I computed the density of states near the Fermi level and change in volume per atom of 10 point defects in crystals that contain tungsten at the rVV10 level with the unnamed code, and the table below summarizes the values.

```json
[
  {"crystal": "ReW3SeS7", "crystal structure": "P3m1", "defect": "F-doped, cell of 36 atoms", "DOS within 0.4 eV of the Fermi level (states/eV per atom)": 0.327, "change in volume (%)": -1.23},
  {"crystal": "W2Mo2Te7Se", "crystal structure": "Pm", "defect": "Bi-doped, cell of 24 atoms", "DOS within 0.4 eV of the Fermi level (states/eV per atom)": 0.381, "change in volume (%)": -0.63},
  {"crystal": "NbWSe4", "crystal structure": "P-6m2", "defect": "Cl-doped, cell of 24 atoms", "DOS within 0.4 eV of the Fermi level (states/eV per atom)": 0.315, "change in volume (%)": -0.58},
  {"crystal": "WMoSn2S8", "crystal structure": "Pmm2", "defect": "Ga-doped, cell of 24 atoms", "DOS within 0.4 eV of the Fermi level (states/eV per atom)": 0.381, "change in volume (%)": -0.49},
  {"crystal": "Hf3WSe8", "crystal structure": "Pmm2", "defect": "As-doped, cell of 24 atoms", "DOS within 0.4 eV of the Fermi level (states/eV per atom)": 0.447, "change in volume (%)": -0.40},
  {"crystal": "Ta2W2TeS7", "crystal structure": "P3m1", "defect": "V-doped, cell of 48 atoms", "DOS within 0.4 eV of the Fermi level (states/eV per atom)": 0.479, "change in volume (%)": -0.05},
  {"crystal": "Zr2TiWTe8", "crystal structure": "P-1", "defect": "Sc-doped, cell of 36 atoms", "DOS within 0.4 eV of the Fermi level (states/eV per atom)": 0.564, "change in volume (%)": 0.26},
  {"crystal": "TaWO4", "crystal structure": "P-6m2", "defect": "Sb-doped, cell of 24 atoms", "DOS within 0.4 eV of the Fermi level (states/eV per atom)": 0.215, "change in volume (%)": 2.87},
  {"crystal": "NbWS4", "crystal structure": "P-6m2", "defect": "Sb-doped, cell of 24 atoms", "DOS within 0.4 eV of the Fermi level (states/eV per atom)": 0.244, "change in volume (%)": 3.11},
  {"crystal": "WMoTe4", "crystal structure": "P2_1/m", "defect": "Bi-doped, cell of 24 atoms", "DOS within 0.4 eV of the Fermi level (states/eV per atom)": 0.450, "change in volume (%)": 3.58}
]
```

Bi-doped WMoTe4 has the largest change in volume per atom in the table, at 3.58 %, while the smallest change in volume per atom, -1.23 %, belongs to F-doped ReW3SeS7. The densities of states near the Fermi level show no clear dependence on the changes in volume per atom in this table.